Here I report calculated electron affinity, band gap and ionisation energy for 7 films that contain gallium. All values come from HSE06@PBE calculations carried out in GPAW. All structures were relaxed with PBEsol prior to the calculations reported here.

| crystal | crystal structure | film | electron affinity (eV) | band gap (eV) | ionisation energy (eV) |
|---|---|---|---|---|---|
| AlGaPN(010) | Cm | 8.7 Å | 3.6 | 1.7 | 5.3 |
| AlGa2P2N(100) | Imm2 | 7.2 Å | 4.3 | 1.3 | 5.6 |
| GaAlP2(11-20) | R3m | 5.8 Å | 4.9 | 1.1 | 6.0 |
| Ga4InAs2P3(010) | Cm | 5.9 Å | 4.6 | 1.0 | 5.6 |
| AlGaInN3(010) | Cm | 8.1 Å | 4.0 | 2.3 | 6.3 |
| AlGaInAs3(010) | Cm | 6.2 Å | 4.6 | 0.9 | 5.5 |
| Ga2AsN(010) | Cm | 5.3 Å | 3.9 | 2.0 | 5.9 |

Of all entries, AlGaInN3(010) has the largest band gap (2.3 eV) and AlGaInAs3(010) the smallest (0.9 eV). I observe a tendency for the band gap to decrease as the electron affinity increases, with some exceptions.

An exception: AlGaInN3(010) has a larger electron affinity than AlGaPN(010) (4.0 eV against 3.6 eV), yet its band gap of 2.3 eV is larger than the 1.7 eV of AlGaPN(010). I find a mean band gap of 1.8 eV for the 4 crystals that contain nitrogen, and of 1.0 eV for all others.